The following defect formation energy, density of states near the Fermi level and maximum shift of a host atom of 15 point defects in crystals that contain ruthenium were calculated with the unnamed plane-wave code at the PBEsol level.

```
crystal,crystal structure,defect,defect formation energy (eV),DOS within 0.4 eV of the Fermi level (states/eV per atom),max. shift of a host atom (Å)
LaRu4P12,Im-3,"Xe interstitial, cell of 35 atoms",10.6,0.2,1.346
RuWN,P4/nmm,"W vacancy, cell of 23 atoms",-0.5,0.5,0.827
CoRu2Sn,Heusler,"Ru-on-Sn antisite, cell of 32 atoms",1.2,1.4,0.341
Sr2NbRuO6,I4/m,"O vacancy (6-fold site), cell of 29 atoms",4.9,0.3,0.200
ZrRuAs,P-62m,"Ru vacancy, cell of 26 atoms",1.1,0.5,0.155
Ru,fcc,"B interstitial, cell of 37 atoms",-0.2,1.0,0.147
V15Ru,Pm-3m,"V vacancy (site 4 of 4), cell of 31 atoms",2.7,1.4,0.143
HfRu,Cmmm,"H interstitial, −2% biaxial strain in the (110) plane, cell of 33 atoms",0.4,0.3,0.116
TiVRuC,P-3m1,"Ti vacancy, cell of 31 atoms",5.2,0.7,0.116
Al3CuRu2,P4/mmm,"Al-on-Cu antisite, cell of 24 atoms",0.4,0.4,0.115
Al3Rh2Ru,P4/mmm,"H interstitial, cell of 25 atoms",0.4,0.2,0.109
In2Ru,Fddd,"H interstitial, cell of 25 atoms",0.3,0.3,0.097
Al6Co3NiRu2,Pmmm,"Al vacancy (next to 6 Al, 4 Co, 2 Ni and 2 Ru), cell of 23 atoms",3.8,0.6,0.092
CoRuMo2,P4/mmm,"Ru-on-Mo antisite, cell of 32 atoms",0.0,0.9,0.053
AlRu,CsCl type,"Ru vacancy, cell of 31 atoms",1.7,0.7,0.011
```

The table gives no sign of a systematic relation between defect formation energy and maximum shift of a host atom. The maximum shift of a host atom ranges from 0.011 Å for the Ru vacancy in AlRu to 1.346 Å for the Xe interstitial in LaRu4P12.

The defects are neutral, and their energies are for atoms exchanged with the pure elements.